## Results for crystals that contain niobium: maximum atomic spin moment, formation energy and volume per atom

The values of maximum atomic spin moment, formation energy and volume per atom shown here for 10 crystals that contain niobium were obtained from calculations with PBE, run in VASP 6.6.1. The mean atomic mass is not a result of the calculations, but follows directly from the chemical formula.

```
crystal       structure  mean atomic mass (u)  max. spin moment of an atom (μB)  formation energy (eV/atom)  volume per atom (Å³)
NbVO4              Pmmm                 34.64                              1.56                      -2.466                  11.2
Nb6Fe8Ni8Si7      Fm-3m                 57.60                              0.32                      -0.500                  12.3
TaNb3Ni2C         Fd-3m                 84.15                              0.00                      -0.378                  14.4
TiNb2V3Co6       P6_3mc                 61.68                              1.32                      -0.077                  13.1
Nb3AlFe8           P3m1                 62.71                              1.69                      -0.188                  12.9
NbRuO4             Cmmm                 43.00                              0.80                      -1.843                  11.5
TaNb3Co8            R3m                 77.59                              0.22                      -0.177                  12.6
TaNbMo2O8           P-1                 49.48                              2.24                      -2.073                  10.9
Nb2NiSn2           Cmce                 96.39                              0.00                      -0.072                  19.6
Zr2Nb3Fe       P6_3/mmc                 86.17                              0.03                      -0.058                  18.9
```

As a rule, though not without exceptions, the volume per atom is larger for crystals whose formation energy is higher. The tendency does not hold for TaNb3Co8 and TaNb3Ni2C. Although the formation energy of TaNb3Co8 is higher (-0.177 eV/atom compared with -0.378 eV/atom), its volume per atom of 12.6 Å³ is smaller than the 14.4 Å³ of TaNb3Ni2C. The formation energy ranges from -2.466 eV/atom for NbVO4 to -0.058 eV/atom for Zr2Nb3Fe.